## Table of maximum shift of a host atom, maximum gap near the Fermi level and outward shift of the neighbours, point defects in crystals that contain arsenic

The table gives maximum shift of a host atom, maximum gap near the Fermi level and outward shift of the neighbours of 11 point defects in crystals that contain arsenic. These are calculated values, obtained with PBE in GPAW 26.7.0.

| crystal | crystal structure | defect | max. shift of a host atom (Å) | max. gap near the Fermi level (eV) | mean outward shift of neighbours (Å) |
|---|---|---|---|---|---|
| GaAlAs2 | C2 | Ga-on-Al antisite (site 1 of 2), cell of 36 atoms | 0.01 | 0.854 | 0.01 |
| Al5GaAs6 | Cm | Ga-on-Al antisite (site 2 of 5), cell of 36 atoms | 0.02 | 1.138 | 0.01 |
| Al3As2P | P3m1 | As-on-P antisite, cell of 24 atoms | 0.07 | 1.339 | 0.06 |
| GaIn2As3 | Imm2 | As-on-Ga antisite, −1% biaxial strain in the (001) plane, cell of 30 atoms | 0.17 | 0.419 | 0.10 |
| LiBeAs | P4/nmm | Be vacancy, cell of 47 atoms | 0.18 | 1.063 | 0.02 |
| Be2SiGeAs4 | I-4 | Ge-on-Be antisite (site 1 of 2), cell of 32 atoms | 0.23 | 0.310 | 0.23 |
| Al2AsP | P-4m2 | Al-on-P antisite, cell of 32 atoms | 0.23 | 0.249 | 0.14 |
| GaAs | I-4m2 | As vacancy, +1% biaxial strain in the (001) plane, cell of 31 atoms | 0.52 | 0.614 | -0.07 |
| GaInAs2 | P-4m2 | As vacancy, cell of 31 atoms | 0.57 | 0.451 | -0.12 |
| Ga2BAs3 | Imm2 | As vacancy (next to 1 B), cell of 29 atoms | 0.59 | 0.274 | 0.43 |
| AlGa3In2As6 | C2 | In vacancy (site 2 of 2), cell of 35 atoms | 0.72 | 0.393 | 0.13 |

The maximum gap near the Fermi level of the As-on-P antisite in Al3As2P is the largest in the set (1.339 eV). The maximum gap near the Fermi level of the Al-on-P antisite in Al2AsP is the smallest (0.249 eV). Sorting by maximum gap near the Fermi level roughly reverses the order by outward shift of the neighbours. A larger maximum gap near the Fermi level mostly means a smaller outward shift of the neighbours. The As-on-P antisite in Al3As2P and the As vacancy in GaInAs2 go against this. The As-on-P antisite in Al3As2P has the larger maximum gap near the Fermi level (1.339 eV against 0.451 eV), yet its outward shift of the neighbours is larger: 0.06 Å against -0.12 Å.